# Data set of crystals that contain silicon with density of states near the Fermi level and volume per atom

With PBE in the unnamed plane-wave code, the density of states near the Fermi level and volume per atom were calculated for 11 crystals that contain silicon. The table collects the results. No calculation is needed for the mean atomic mass, which follows from the formula alone.

```
crystal	DOS within 0.2 eV of the Fermi level (states/eV per atom)	mean atomic mass (u)	volume per atom (Å³)
SiGe5Pb4 (Imm2)	0.17	122	30.898
GdPdRuSi2 (I-4m2)	0.50	84	16.956
ZrTiTa2Si4 (Pmm2)	0.49	77	16.164
TiWSi2Ge2 (Amm2)	0.39	72	14.820
Ni2Pd2Si3Ge (Pm)	0.28	61	14.086
Co2IrSi6 (Immm)	0.36	53	13.699
CoNiSi3Ge (R3m)	0.20	46	13.643
ZrCo2Si2 (I4/mmm)	0.53	53	13.544
CoPdRu2Si2 (P-6m2)	1.05	71	13.007
Mo2SiC (R-3m)	0.75	58	13.004
CoNi3Si4 (R3)	0.30	43	11.283
```

As a tendency, volume per atom and mean atomic mass rise together. Entries with a larger volume per atom generally show a higher mean atomic mass. One exception is Co2IrSi6: its volume per atom is larger than that of CoPdRu2Si2 (13.699 Å³ against 13.007 Å³), yet its mean atomic mass is lower, at 53 u against 71 u. Of all entries, SiGe5Pb4 has the largest volume per atom (30.898 Å³) and CoNi3Si4 the smallest (11.283 Å³). A mean volume per atom of 13.035 Å³ is found for the 5 crystals that contain cobalt, and one of 17.655 Å³ for all others.